Elastic constant C11 and bulk modulus in a set of crystals that contain carbon

For 11 crystals that contain carbon, the elastic constant C11 and bulk modulus given below were calculated with PBE using the unnamed code.

| crystal | C11 (GPa) | bulk modulus (GPa) |
|---|---|---|
| Si3PbC4 (P3m1) | 358.5 | 168.61 |
| Zr6CN3 (R3) | 332.6 | 191.11 |
| LiMgC12 (P6/mmm) | 870.2 | 158.92 |
| FeAgC2O6 (R-3) | 162.3 | 69.51 |
| ZrNbCN (P3m1) | 499.7 | 263.45 |
| TiZnTeC (R3m) | 89.2 | 45.38 |
| Sc6Al2CN (Fm-3m) | 223.4 | 105.07 |
| Si14GeC (P-42m) | 163.4 | 94.83 |
| Ti2Mo2CN (I-4m2) | 417.4 | 191.31 |
| ZrHfCN (P3m1) | 454.2 | 233.03 |
| Si4PbC5 (R3m) | 380.2 | 176.60 |

LiMgC12 has the highest elastic constant C11 in the table, 870.2 GPa, and TiZnTeC the lowest, 89.2 GPa. A higher bulk modulus tends to go with a higher elastic constant C11 in this table. The tendency does not hold for Zr6CN3 and LiMgC12. Although Zr6CN3 has the higher bulk modulus, 191.11 GPa compared with 158.92 GPa, its elastic constant C11 of 332.6 GPa is lower than the 870.2 GPa of LiMgC12.